### Point defects in crystals that contain magnesium: density of states near the Fermi level and change in volume per atom

For 11 point defects in crystals that contain magnesium I calculated the density of states near the Fermi level and change in volume per atom with PBEsol, using VASP 6.6.1, and collected the results below.

```
crystal    crystal structure                                                               defect  DOS within 0.4 eV of the Fermi level (states/eV per atom)  change in volume (%)
MgAuSb                 I-4m2    Si-doped, −2% biaxial strain in the (001) plane, cell of 24 atoms                                                       0.13                  -1.9
MgAgSb                 I-4m2  Se-doped, +1.2% biaxial strain in the (001) plane, cell of 24 atoms                                                       0.18                  -0.5
BaMgAgGe2              I-4m2                                           Sn-doped, cell of 25 atoms                                                       0.28                   1.8
Li3MgAl4               P-4m2                                           Zn-doped, cell of 32 atoms                                                       0.33                   0.5
Mg6SnAs                 Amm2                                                             16.7% Ag                                                       0.33                  -6.4
Mg2In                  P-62m                                                             8.33% Au                                                       0.39                  -2.6
MgAl4                    P-1                                           Zn-doped, cell of 35 atoms                                                       0.39                  -1.2
Mg                       hcp                                                             4.17% Si                                                       0.40                  -2.2
Li11Mg                 P-6m2                                           Zn-doped, cell of 48 atoms                                                       0.44                  -2.0
La2MgNi2              P4/mbm                                                               25% Zn                                                       0.78                   4.5
SrMg2               P6_3/mmc                                           Hf-doped, cell of 36 atoms                                                       0.79                  -3.2
```

The largest change in volume per atom belongs to La2MgNi2 with 25% Zn (4.5 %), the smallest to Mg6SnAs with 16.7% Ag (-6.4 %). Change in volume per atom and density of states near the Fermi level don't follow each other in any obvious way here.